**Computed mean nearest-neighbour distance and density of states near the Fermi level for a set of crystals that contain titanium**

This memo collects calculated mean nearest-neighbour distance and density of states near the Fermi level for 12 crystals that contain titanium. The calculations were run with HSE03 in the unnamed code.

\begin{tabular}{lrrr}
\hline
crystal & structure & mean nearest-neighbour distance (Å) & DOS within 0.2 eV of the Fermi level (states/eV per atom) \\
\hline
ZrTi3C4 & Cmmm & 2.1814 & 0.10 \\
Ti2AlC & P6\_3/mmc & 2.2900 & 0.26 \\
Ti2GeC & P6\_3/mmc & 2.2642 & 0.31 \\
HfTi3CN3 & Pm-3m & 2.1634 & 0.32 \\
HfTi2N & Cmmm & 2.1031 & 0.32 \\
Ti2TaPd3Ge3 & Amm2 & 2.5475 & 0.37 \\
TiAl3Ni2 & P-3m1 & 2.4974 & 0.42 \\
TiMo3 & Immm & 2.6848 & 0.50 \\
Ti2Pd3WGe3 & Amm2 & 2.5310 & 0.54 \\
Ti2Pd3MoGe3 & Amm2 & 2.5314 & 0.56 \\
TiAl & P4/mmm & 2.8046 & 0.61 \\
Ti4W5 & P-3m1 & 2.5963 & 0.99 \\
\hline
\end{tabular}

Of the crystals in the table, TiAl has the largest mean nearest-neighbour distance, at 2.8046 Å, and HfTi2N has the smallest, at 2.1031 Å. In most cases, a higher density of states near the Fermi level goes together with a larger mean nearest-neighbour distance. One exception: HfTi3CN3 has a higher density of states near the Fermi level than Ti2AlC (0.32 states/eV per atom against 0.26 states/eV per atom), while the mean nearest-neighbour distance of HfTi3CN3 is smaller (2.1634 Å against 2.2900 Å).